The table gives the maximum zone-centre phonon frequency without LO shift, volume per atom and band gap calculated for 14 crystals that contain oxygen. The calculations were performed with VASP at the r2SCAN level.

| crystal | structure | max. phonon at Γ, no LO shift (cm⁻¹) | volume per atom (Å³) | band gap (eV) |
|---|---|---|---|---|
| Sc2Si2O7 | Fd-3m | 876.69 | 9.142 | 4.32 |
| Si2CO6 | C2 | 1194.64 | 10.283 | 7.12 |
| YScAl2O6 | P-3m1 | 838.34 | 11.053 | 4.66 |
| KAlC2O6 | R-3 | 1455.44 | 11.371 | 5.37 |
| CsAlC2O6 | R-3 | 1451.15 | 13.135 | 5.23 |
| SrTaO3 | cubic perovskite | 631.45 | 13.167 | 0.00 |
| Ba2TaFeO6 | Fm-3m | 789.35 | 13.376 | 1.13 |
| ReMoO6 | P4mm | 943.79 | 13.550 | 0.00 |
| VInO4 | Cmcm | 948.72 | 13.608 | 3.54 |
| MgCdO2 | R3m | 576.73 | 14.017 | 1.18 |
| LuAgO2 | R-3m | 620.64 | 15.695 | 2.49 |
| RbBrO3 | R3m | 792.86 | 17.886 | 4.27 |
| K2NiO2 | I4/mmm | 837.41 | 19.660 | 1.55 |
| BaHgO2 | R-3m | 641.90 | 23.920 | 2.75 |

A tendency for the band gap to be larger in crystals whose maximum zone-centre phonon frequency without LO shift is higher can be seen in the table. An exception is found for ReMoO6 and BaHgO2. The maximum zone-centre phonon frequency without LO shift of ReMoO6 is higher (943.79 cm⁻¹ against 641.90 cm⁻¹), yet its band gap is smaller (0.00 eV against 2.75 eV). Calculations of this kind do not establish whether all of these crystals can be made, and some of them exist only on paper.